This table covers 9 films that contain lithium. For each, it gives the density of states near the Fermi level and work function, calculated with PBE in GPAW. We used structures relaxed with PBEsol.

```json
[
  {"crystal": "Li4Mg(100)", "crystal structure": "C2/m", "film": "20.5 Å", "DOS within 0.2 eV of the Fermi level (states/eV per atom)": 0.535, "work function (eV)": 3.07},
  {"crystal": "Li2AuP(0001)", "crystal structure": "P6_3/mmc", "film": "15.5 Å", "DOS within 0.2 eV of the Fermi level (states/eV per atom)": 0.077, "work function (eV)": 1.76},
  {"crystal": "LiMg(110)", "crystal structure": "CsCl type", "film": "19.4 Å", "DOS within 0.2 eV of the Fermi level (states/eV per atom)": 0.485, "work function (eV)": 3.66},
  {"crystal": "Li2Pt(11-20)", "crystal structure": "P6/mmm", "film": "6.3 Å", "DOS within 0.2 eV of the Fermi level (states/eV per atom)": 0.274, "work function (eV)": 3.75},
  {"crystal": "LiAl2Rh(110)", "crystal structure": "Heusler", "film": "10.6 Å", "DOS within 0.2 eV of the Fermi level (states/eV per atom)": 0.421, "work function (eV)": 4.28},
  {"crystal": "Li2Al10Cd3(100)", "crystal structure": "–", "film": "7 Å, Li at the surface", "DOS within 0.2 eV of the Fermi level (states/eV per atom)": 0.440, "work function (eV)": 3.67},
  {"crystal": "LiCdCu2(10-10)", "crystal structure": "P6_3/mmc", "film": "11.0 Å", "DOS within 0.2 eV of the Fermi level (states/eV per atom)": 0.312, "work function (eV)": 3.93},
  {"crystal": "CaLi2(100)", "crystal structure": "I4/mmm", "film": "13.3 Å", "DOS within 0.2 eV of the Fermi level (states/eV per atom)": 0.805, "work function (eV)": 2.92},
  {"crystal": "Li2CdGe2Sn(11-20)", "crystal structure": "R3m", "film": "6.7 Å", "DOS within 0.2 eV of the Fermi level (states/eV per atom)": 0.421, "work function (eV)": 4.10}
]
```

We find no clear link between density of states near the Fermi level and work function in these crystals.